**Calculated elastic constant C44 and Young's modulus of crystals that contain lutetium**

13 crystals that contain lutetium listed. Their elastic constant C44 and Young's modulus were calculated with PBE, run in GPAW.

| crystal | C44 (GPa) | Young's modulus (GPa) |
|---|---|---|
| LuH2 (fluorite) | 77.6 | 153.09 |
| LuAl3 (Cu3Au type) | 64.8 | 150.10 |
| LuAl2 (cubic Laves) | 56.3 | 149.64 |
| LuAuSn (half-Heusler) | 47.9 | 106.82 |
| LuAu (CsCl type) | 43.1 | 102.31 |
| LuGa3 (Cu3Au type) | 38.8 | 96.69 |
| LuMgZn2 (Heusler) | 52.3 | 93.91 |
| Lu2ZnS4 (spinel) | 37.1 | 83.06 |
| LuAg (CsCl type) | 40.6 | 82.82 |
| LuHg (CsCl type) | 41.1 | 75.50 |
| LuTe (rock salt) | 1.1 | 45.47 |
| CaLu2S4 (spinel) | 25.6 | 42.12 |
| LuTl3 (Cu3Au type) | 17.0 | 35.41 |

- Trend: higher elastic constant C44, higher Young's modulus. It holds for most rows, not all.
- LuMgZn2 and LuAu go against this. Elastic constant C44: 52.3 GPa for LuMgZn2, 43.1 GPa for LuAu. Young's modulus: 93.91 GPa for LuMgZn2, 102.31 GPa for LuAu. So LuMgZn2 has the higher elastic constant C44 but the lower Young's modulus.
- The Young's modulus of LuH2 is the highest here, 153.09 GPa. That of LuTl3 is the lowest, 35.41 GPa.